### Crystals that contain copper and their computed formation energy, density and volume per atom

For 14 crystals that contain copper, we calculated formation energy, density and volume per atom with PBE as implemented in VASP 6.6.1, and the results are collected below. Keep in mind that some of these crystals exist only on paper, and calculations like these cannot show whether all of them can be made.

\begin{tabular}{lrrr}
\hline
crystal & formation energy (eV/atom) & density (g/cm³) & volume per atom (Å³) \\
\hline
ZnCuSe2 (Pmc2\_1) & -0.3687 & 5.348 & 22.27 \\
Cu3IBr2 (P-3m1) & -0.0933 & 6.265 & 21.09 \\
Mn5CuSe6 (R-3) & -0.3290 & 6.013 & 18.69 \\
CuSe (P6\_3/mmc) & -0.1322 & 5.745 & 20.60 \\
AlCuSeS (Cc) & -0.7189 & 4.095 & 20.44 \\
ZnAlCuSb2 (Pmmm) & 0.2239 & 6.045 & 21.95 \\
ZnCuS4 (P2\_1/c) & -0.2190 & 4.132 & 17.22 \\
AlCu2Ag (P2/m) & -0.0411 & 7.629 & 14.25 \\
Al4NiCu2Pt (Pmmm) & -0.5122 & 7.570 & 13.40 \\
AlCu6Rh (P-6m2) & -0.0843 & 8.423 & 12.60 \\
Sc2Cu3Ru3C2 (P4mm) & -0.0977 & 7.591 & 13.30 \\
Ca2CuS3 (P-6) & -1.0807 & 2.401 & 27.65 \\
Cu3Ag3Sn2 (Pmm2) & 0.0573 & 9.095 & 17.15 \\
Cu5Pt2 (R-3m) & -0.0770 & 12.630 & 13.30 \\
\hline
\end{tabular}

The formation energy and the density move in the same direction for most of these crystals, with a higher formation energy generally meaning a higher density. The tendency does not hold for CuSe compared with Al4NiCu2Pt. Although the formation energy of CuSe is higher, at -0.1322 eV/atom against -0.5122 eV/atom, its density of 5.745 g/cm³ is lower than the 7.570 g/cm³ of Al4NiCu2Pt. Among the crystals that contain sulfur, 3 in number, the mean formation energy is -0.6729 eV/atom. For the other crystals it is -0.1322 eV/atom.